We ran PBE calculations in the unnamed plane-wave code for 9 point defects in crystals that contain tellurium. The table shows the resulting outward shift of the neighbours and maximum gap near the Fermi level.

| crystal | crystal structure | defect | mean outward shift of neighbours (Å) | max. gap near the Fermi level (eV) |
|---|---|---|---|---|
| Cd2TeSe | P3m1 | Te vacancy, cell of 35 atoms | -0.3 | 0.6 |
| CdTe | wurtzite | Te vacancy, cell of 35 atoms | -0.3 | 1.0 |
| Mg2ZnCdTe4 | Cm | Te vacancy (next to 1 Cd, 2 Mg and 1 Zn), cell of 31 atoms | -0.1 | 1.3 |
| Zn2CdTe3 | P3m1 | Zn-on-Cd antisite, cell of 24 atoms | -0.1 | 0.7 |
| SnPbTe2 | C2/m | Sn-on-Pb antisite, cell of 32 atoms | 0.0 | 0.3 |
| SnPbTeS | R3m | Sn vacancy, cell of 27 atoms | 0.1 | 0.5 |
| Pb4TeSeS2 | P2/m | Te-on-Se antisite, cell of 32 atoms | 0.1 | 0.4 |
| Zn2TeSe | P3m1 | Se-on-Zn antisite (next to 1 Se and 3 Te), cell of 36 atoms | 0.1 | 0.2 |
| CrAgTe2 | R3m | Te-on-Cr antisite, cell of 28 atoms | 0.2 | 0.2 |

Averaged over the 4 crystals that contain cadmium, the maximum gap near the Fermi level is 0.9 eV. For the rest it is 0.3 eV. On the whole, the maximum gap near the Fermi level is smaller in crystals whose outward shift of the neighbours is larger.

The Te vacancy in Mg2ZnCdTe4 breaks the pattern when set beside the Te vacancy in Cd2TeSe. Its outward shift of the neighbours is larger (-0.1 Å against -0.3 Å). Its maximum gap near the Fermi level, however, is larger (1.3 eV against 0.6 eV). The tendency also fails for the Sn vacancy in SnPbTeS and the Sn-on-Pb antisite in SnPbTe2. The Sn vacancy in SnPbTeS has a larger outward shift of the neighbours than the Sn-on-Pb antisite in SnPbTe2 (0.1 Å vs. 0.0 Å). Its maximum gap near the Fermi level, however, is larger than that of the Sn-on-Pb antisite in SnPbTe2 (0.5 eV vs. 0.3 eV).